**Band gaps for a set of crystals of space group Pm that contain oxygen**

For 14 crystals of space group Pm that contain oxygen we calculated the band gaps with r2SCAN+rVV10, using VASP, and collected the results in the table below. The atomic positions and cell shapes were taken from a prior relaxation with r2SCAN. No calculation went into the mean atomic mass. It is derived from the formula of each crystal.

| crystal | band gap (eV) | mean atomic mass (u) |
|---|---|---|
| HfSiGe2O8 | 2.52 | 39.99 |
| MgZnO2 | 2.44 | 30.42 |
| MgCdPb2O4 | 2.26 | 76.89 |
| TaNbO5 | 2.16 | 50.55 |
| TiWO5 | 1.67 | 44.53 |
| MgCdGe2O4 | 1.36 | 43.25 |
| Hf2WMoO10 | 1.23 | 56.91 |
| TaVO5 | 1.17 | 44.56 |
| MgZn2CdO4 | 1.14 | 41.43 |
| MgCdSn2O4 | 0.81 | 54.77 |
| HfTi2WO8 | 0.00 | 48.84 |
| Hf2NbWO8 | 0.00 | 63.48 |
| MgCdCu2O4 | 0.00 | 40.98 |
| Ti2NbWO8 | 0.00 | 41.71 |

The band gap and the mean atomic mass do not follow each other in any clear way here. Take the series MgCdGe2O4 1.36 eV, MgCdSn2O4 0.81 eV, MgCdPb2O4 2.26 eV. One element moves down its group at each step, yet the band gap does not change in one direction throughout. The 5 crystals that contain tungsten have a mean band gap of 0.58 eV. The others have a mean of 1.54 eV.